10 crystals of space group F-43m that contain fluorine. Columns: band gap and lattice parameter a. Values calculated with r2SCAN, run in VASP. The mean atomic mass needs no calculation and is given from the formula.

| crystal | band gap (eV) | a (Å) | mean atomic mass (u) |
|---|---|---|---|
| MgAl2N2F2 | 1.58 | 8.475 | 20.61 |
| KNaNiF6 | 2.31 | 7.777 | 26.09 |
| KAgSiF6 | 3.80 | 8.218 | 32.12 |
| MgGa2N2F2 | 0.63 | 8.763 | 32.82 |
| NaVAgF6 | 0.00 | 8.388 | 32.87 |
| KAgGeF6 | 2.71 | 8.414 | 37.07 |
| KAgSnF6 | 2.17 | 8.724 | 42.19 |
| CsRbKCrF6 | 3.59 | 8.904 | 42.35 |
| VInAgF6 | 0.00 | 8.504 | 43.07 |
| MgIn2N2F2 | 0.00 | 9.332 | 45.71 |

MgIn2N2F2 has the largest lattice parameter a in the table, 9.332 Å. KNaNiF6 has the smallest, 7.777 Å. Crystals with a higher mean atomic mass mostly have a larger lattice parameter a as well. Exception: KAgSiF6 has the higher mean atomic mass (32.12 u vs 20.61 u for MgAl2N2F2), but its lattice parameter a is smaller (8.218 Å vs 8.475 Å).

These calculations do not show whether all of these crystals can be made. Some exist only on paper.